# Crystals that contain rhodium: calculated formation energy, density and mean nearest-neighbour distance

Below are 17 crystals that contain rhodium. Their formation energy, density and mean nearest-neighbour distance come from PET-OMAD-S calculations carried out in UPET. The mean atomic mass is not a result of the calculations. It follows from the formula.

| crystal | structure | mean atomic mass (u) | formation energy (eV/atom) | density (g/cm³) | mean nearest-neighbour distance (Å) |
|---|---|---|---|---|---|
| AlRh | CsCl type | 64.9 | -1.0967 | 8.2 | 2.5718 |
| Sc3Rh2Ru | P-3m1 | 73.6 | -0.8750 | 7.6 | 2.7408 |
| BaRh2As2 | I4/mmm | 98.6 | -0.8221 | 7.9 | 2.6271 |
| Ti2Al2RhRu3 | P4/mmm | 69.5 | -0.7755 | 8.4 | 2.5730 |
| Sc3RhRu2 | P-3m1 | 73.3 | -0.6985 | 7.7 | 2.7376 |
| La2CdRh2 | P4/mbm | 119.2 | -0.6402 | 8.8 | 2.8848 |
| Hf2Rh | I4/mcm | 153.3 | -0.5744 | 13.5 | 2.7534 |
| NbRh3 | Cu3Au type | 100.4 | -0.5483 | 11.7 | 2.7179 |
| TiRh | WC type | 75.4 | -0.5079 | 8.6 | 2.6277 |
| RhSn2 | fluorite | 113.4 | -0.4508 | 9.0 | 2.7346 |
| Rh3Mo | P6_3/mmc | 101.2 | -0.2759 | 12.2 | 2.6675 |
| Ga3Rh | Cu3Au type | 78.0 | -0.2175 | 8.9 | 2.7427 |
| YGaRh3 | cubic perovskite | 93.5 | -0.1548 | 8.5 | 2.4404 |
| Ag3RhSn4 | P2/m | 112.7 | -0.1112 | 8.7 | 2.7155 |
| In3Rh | Cu3Au type | 111.8 | 0.0024 | 9.6 | 3.0092 |
| Rh4Ru3 | C2/m | 102.1 | 0.0434 | 12.6 | 2.6428 |
| CuRh3 | Cu3Au type | 93.1 | 0.1115 | 11.8 | 2.6441 |

The highest density belongs to Hf2Rh, at 13.5 g/cm³. The lowest belongs to Sc3Rh2Ru, at 7.6 g/cm³. A higher mean atomic mass tends to go with a higher density in this table. The tendency does not hold for Ag3RhSn4 and CuRh3. Although Ag3RhSn4 has the higher mean atomic mass, 112.7 u compared with 93.1 u, its density of 8.7 g/cm³ is lower than the 11.8 g/cm³ of CuRh3. More room per atom makes Ag3RhSn4 less dense than CuRh3. The volume per atom is 21.398 Å³ for Ag3RhSn4 and 13.071 Å³ for CuRh3, and this more than offsets the higher mean atomic mass of Ag3RhSn4. The mean atomic mass hardly separates YGaRh3 from CuRh3 (93.5 u and 93.1 u), while the density does: 8.5 g/cm³ for YGaRh3, 11.8 g/cm³ for CuRh3.